For 9 crystals that contain germanium, the table gives the volume per atom, Poisson's ratio and longitudinal speed of sound. These are calculated values, obtained with rigid-ion Morse in LAMMPS.

```
crystal        structure  volume per atom (Å³)  Poisson's ratio  longitudinal speed of sound (km/s)
Mg4ZrGeO8           C2/m                  11.3            0.312                                7.62
Ca2GeO4           P2_1/c                  14.5            0.298                                5.59
Zr2GeSnO8           Immm                  11.7            0.292                                8.34
Ca2SiGeSn2O10         C2                  12.9            0.325                                6.13
Mg4SiGeO8          F-43m                  10.0            0.281                                8.73
Si6GeSnO16          C2/m                   8.9            0.297                                9.97
GeO2            P4_2/mnm                   9.4            0.256                                9.01
Ba2SiGeO6           P2_1                  17.1            0.281                                3.67
ZrGeO4              Cmmm                  11.1            0.288                                8.93
```

- Crystals with a larger volume per atom mostly have a lower longitudinal speed of sound.
- Zr2GeSnO8 and Mg4ZrGeO8 go against this. Although Zr2GeSnO8 has the larger volume per atom of the two (11.7 Å³ and 11.3 Å³), its longitudinal speed of sound of 8.34 km/s is higher than the 7.62 km/s of Mg4ZrGeO8.
- Of all the crystals in the table, Si6GeSnO16 has the highest longitudinal speed of sound, 9.97 km/s, and Ba2SiGeO6 the lowest, 3.67 km/s.